# Results for crystals that contain magnesium: minimum direct gaps

Calculations with LDA in GPAW gave the minimum direct gaps of the 10 crystals that contain magnesium shown below. Relaxation of the structures was done separately, with rev-vdW-DF2, before the present calculations. Mean atomic mass is determined by the formula and was not calculated.

```
crystal            minimum direct gap (eV)  mean atomic mass (u)
MgGeF4 (Pmn2_1)                        4.1                 28.82
MgCl2 (R-3m)                           5.1                 31.74
MgGeO2 (Cm)                            1.9                 32.23
MgGe2Sn3O6 (P4mm)                      1.9                 51.81
MgCdSn2O4 (Pm)                         1.2                 54.77
MgHf2GeO6 (R3)                         2.9                 54.99
MgSn2S3 (P4/nmm)                       0.7                 59.65
Mg2CdSn5Se8 (Pm)                       0.7                 86.65
MgPbSe2 (P3m1)                         1.2                 97.36
MgPb5Se2S4 (Amm2)                      0.8                112.21
```

A higher mean atomic mass generally goes with a smaller minimum direct gap. An exception is MgPbSe2. With a higher mean atomic mass than MgSn2S3 (97.36 u and 59.65 u), it has the larger minimum direct gap (1.2 eV and 0.7 eV). The 3 crystals that contain selenium have a mean minimum direct gap of 0.9 eV, against 2.5 eV for the others.